# Calculated volume per atom and formation energy for crystals that contain oxygen

Values of volume per atom and formation energy for 8 crystals that contain oxygen follow. They were calculated with SevenNet-l3i5 in SevenNet.

```
crystal	structure	volume per atom (Å³)	formation energy (eV/atom)
ScAlIn2O6	R3	11.677	-2.37
YIn2BiO6	P-3m1	15.166	-1.95
Sr2ZrHfO6	P4/mmm	14.493	-3.28
BaBiO3	C2/m	17.234	-1.82
BaPbO3	Imma	16.528	-1.70
Sr3ZrSn2O9	P-3m1	14.178	-2.53
LiTaO3	Cmcm	14.654	-2.56
Zr2HfGeO8	P-4m2	11.358	-2.80
```

At 17.234 Å³, the volume per atom of BaBiO3 is the largest volume per atom in the table. At 11.358 Å³, that of Zr2HfGeO8 is the smallest volume per atom. A larger volume per atom tends to go with a higher formation energy, with some exceptions. Sr2ZrHfO6 is an exception: its volume per atom is larger than that of ScAlIn2O6 (14.493 Å³ against 11.677 Å³), yet its formation energy is lower (-3.28 eV/atom against -2.37 eV/atom). Sr2ZrHfO6 and LiTaO3 have nearly the same volume per atom (14.493 Å³ and 14.654 Å³) but a clearly different formation energy (-3.28 eV/atom and -2.56 eV/atom).